# Crystals that contain scandium: density, mean nearest-neighbour distance and band gap

We calculated the density, mean nearest-neighbour distance and band gap of 11 crystals that contain scandium with LDA, using VASP, and collect the values below.

| crystal | structure | density (g/cm³) | mean nearest-neighbour distance (Å) | band gap (eV) |
|---|---|---|---|---|
| ScNbPb2O6 | P4/mmm | 8.238 | 2.13 | 1.2 |
| YScInN3 | Cmmm | 6.448 | 2.27 | 0.4 |
| La3Sc | P6_3/mmc | 6.350 | 3.42 | 0.0 |
| ScGa2InO6 | R3 | 6.227 | 1.95 | 3.0 |
| Li2ScTa | Pmm2 | 5.595 | 2.70 | 0.0 |
| ScGaCu2O4 | P-3m1 | 5.554 | 1.86 | 1.3 |
| ScInN2 | Pna2_1 | 5.408 | 2.09 | 2.1 |
| ScCoSi | Pnma | 5.287 | 2.40 | 0.0 |
| Sc2GaInO6 | P-3m1 | 5.191 | 2.04 | 2.3 |
| Sc2GeTeS3 | Imm2 | 4.292 | 2.46 | 0.0 |
| ScAlN2 | R3m | 3.434 | 1.93 | 2.9 |

The 3 crystals that contain gallium have a mean band gap of 2.2 eV, the others one of 0.8 eV. As the mean nearest-neighbour distance grows, the band gap tends to fall, though not in every case. An exception appears between ScGa2InO6 (mean nearest-neighbour distance 1.95 Å, band gap 3.0 eV) and ScGaCu2O4 (mean nearest-neighbour distance 1.86 Å, band gap 1.3 eV). The mean nearest-neighbour distance is larger for ScGa2InO6, but its band gap is larger.